**Calculated electron affinity and minimum direct gap for films that contain oxygen**

This entry lists 12 films that contain oxygen together with their electron affinity and minimum direct gap, which I obtained from PBEsol calculations in Quantum ESPRESSO. I used structures relaxed with PBE as input for these calculations.

\begin{tabular}{lrrrr}
\hline
crystal & crystal structure & film & electron affinity (eV) & minimum direct gap (eV) \\
\hline
Al2O3(0001) & R-3c & 8.7 Å & 1.95 & 4.686 \\
SiO2(100) & I4\_1/amd & 5.3 Å & 3.01 & 4.125 \\
ZrHfO4(010) & P2\_1/c & 9.8 Å & 3.67 & 3.994 \\
HfO2(100) & P4\_2/nmc & 7.2 Å & 2.10 & 3.917 \\
Sr2ZrHfO6(001) & P2\_1/c & 8.8 Å & 2.26 & 3.546 \\
ZrO2(001) & P4\_2/mnm & 8.2 Å & 2.25 & 3.027 \\
Li2O(111) & antifluorite & 8.0 Å & 1.02 & 2.963 \\
RbAlO2(010) & Pna2\_1 & 8.0 Å & 1.85 & 2.773 \\
PbSb2O6(11-20) & P-31m & 10.8 Å & 4.95 & 2.301 \\
TiO2(100) & rutile & 13.9 Å & 5.42 & 2.177 \\
ZrGeSO3(001) & – & 11 Å, S at the surface & 4.99 & 1.500 \\
Rb2O(10-11) & R-3m & 18.2 Å & 1.43 & 0.367 \\
\hline
\end{tabular}

The largest electron affinity here belongs to TiO2(100), at 5.42 eV. At the other end is Li2O(111), with 1.02 eV. As far as I can tell, the minimum direct gap and the electron affinity vary independently in this table.